Nitrogen-doped crystals compared by gap between filled and empty levels and maximum atomic spin moment

Below are the gap between filled and empty levels and maximum atomic spin moment of 7 nitrogen-doped crystals. All values come from LDA calculations run in VASP. Before these calculations, all structures were relaxed with PBEsol.

| crystal | crystal structure | defect | gap between filled and empty levels (eV) | max. spin moment of an atom (μB) |
|---|---|---|---|---|
| SiGeO4 | P2_1 | N-doped, cell of 24 atoms | 0.56 | 0.545 |
| GeO2 | P4_2/mnm | N-doped, cell of 24 atoms | 0.33 | 0.534 |
| HfTi3O8 | Cm | N-doped, cell of 36 atoms | 0.20 | 0.409 |
| Li3AsO4 | Pmn2_1 | N-doped, cell of 32 atoms | 0.18 | 0.535 |
| HfSiO4 | P-6m2 | N-doped, cell of 36 atoms | 0.10 | 0.509 |
| Ca3SiO5 | R3m | N-doped, cell of 27 atoms | 0.00 | 0.441 |
| NaHO | P2_1/m | N-doped, cell of 24 atoms | 0.00 | 0.558 |

We see no clear link between the maximum atomic spin moment and the gap between filled and empty levels for these crystals.